### Crystals that contain sulfur and their calculated elastic constant C44, Grüneisen parameter and mean nearest-neighbour distance

We list 12 crystals that contain sulfur in the table below. Each row shows the elastic constant C44, Grüneisen parameter and mean nearest-neighbour distance of one crystal. These values were computed with PET-OMAD-S in UPET 0.3.1.

```
crystal            C44 (GPa)  Grüneisen parameter at 300 K  mean nearest-neighbour distance (Å)
MgHgS2 (R3m)           13.78                           0.1                               2.4709
Li2ZnSnS4 (I-42m)      20.64                           0.8                               2.3589
HfS (WC type)         140.82                           1.5                               2.5814
Ga2S3 (R-3c)           18.14                           1.4                               2.3854
SiS2 (P3_221)          26.56                           1.4                               2.1439
Al2S3 (R-3c)           49.22                           1.2                               2.3754
Mg2CdS3 (I-4m2)        25.32                           0.5                               2.4587
MgHgS2 (P-4m2)         23.80                           0.3                               2.4696
ZrS (WC type)         126.61                           1.4                               2.6103
NiSbS (P2_13)          54.07                           1.6                               2.3991
InTlS2 (R-3m)          26.16                           1.8                               2.7684
MgS (P6_3mc)           15.33                           0.4                               2.4448
```

Where the elastic constant C44 is higher, the Grüneisen parameter is usually larger too. ZrS and InTlS2 form an exception. ZrS has the higher elastic constant C44 of the two, with 126.61 GPa against 26.16 GPa. Its Grüneisen parameter, however, is smaller, with 1.4 against 1.8. HfS has the highest elastic constant C44 in the table, at 140.82 GPa. MgHgS2 (R3m) has the lowest, at 13.78 GPa.